### Calculated electron affinity and minimum direct gap of films that contain mercury

This section reports calculated electron affinity and minimum direct gap for 16 films that contain mercury. All values were obtained with HSE06 as implemented in VASP 6.6.1. The crystal structures used in these calculations had previously been relaxed with PBE.

| crystal | crystal structure | film | electron affinity (eV) | minimum direct gap (eV) |
|---|---|---|---|---|
| Na2HgO2(110) | – | 7 Å, Hg at the surface | 2.45 | 3.42 |
| ZnHgTeSe(11-20) | R3m | 4.4 Å | 3.48 | 2.52 |
| ZnCdHgSe3(11-20) | P3m1 | 4.3 Å | 3.69 | 2.55 |
| Hg3TeSeS(11-20) | P3m1 | 4.5 Å | 3.92 | 1.94 |
| MgHg2Te2Se(100) | I-4m2 | 4.6 Å | 3.94 | 1.97 |
| HgSe(110) | zinc blende | 4.4 Å | 4.03 | 1.89 |
| HgCdTe2(11-20) | R3m | 9.4 Å | 4.05 | 1.55 |
| Cd2HgSeS2(11-20) | P3m1 | 6.4 Å | 4.08 | 2.19 |
| HgTe(110) | zinc blende | 7.1 Å | 4.10 | 1.32 |
| ZnHgSeS(11-20) | P3m1 | 8.3 Å | 4.23 | 2.24 |
| ZnHgSe2(11-20) | P3m1 | 8.5 Å | 4.23 | 1.99 |
| Zn2Hg2TeSe2S(11-20) | R3m | 10.7 Å | 4.36 | 1.59 |
| CdHgSeS(11-20) | R3m | 8.6 Å | 4.41 | 1.82 |
| ZnHg2SeS2(11-20) | P3m1 | 8.3 Å | 4.42 | 1.81 |
| HgCdSe2(110) | Pmn2_1 | 11.4 Å | 4.54 | 1.49 |
| HgS(10-10) | P6_3mc | 3.7 Å | 4.57 | 1.45 |

In general, the minimum direct gap is smaller where the electron affinity is larger, with some exceptions. One departure from the trend concerns ZnHg2SeS2(11-20) and HgTe(110). With an electron affinity of 4.42 eV, ZnHg2SeS2(11-20) lies above HgTe(110) at 4.10 eV, but its minimum direct gap, 1.81 eV, is larger than that of HgTe(110), 1.32 eV. The tendency likewise fails for ZnHgSeS(11-20) relative to HgSe(110). With values of 4.23 eV and 4.03 eV, the electron affinity of ZnHgSeS(11-20) is larger, whereas its minimum direct gap (2.24 eV) is larger than that of HgSe(110) (1.89 eV). Although the electron affinity is almost identical for Cd2HgSeS2(11-20) (4.08 eV) and HgTe(110) (4.10 eV), the minimum direct gap is 2.19 eV for the former and 1.32 eV for the latter. At the two ends of the range in minimum direct gap are HgTe(110), with 1.32 eV, and Na2HgO2(110), with 3.42 eV.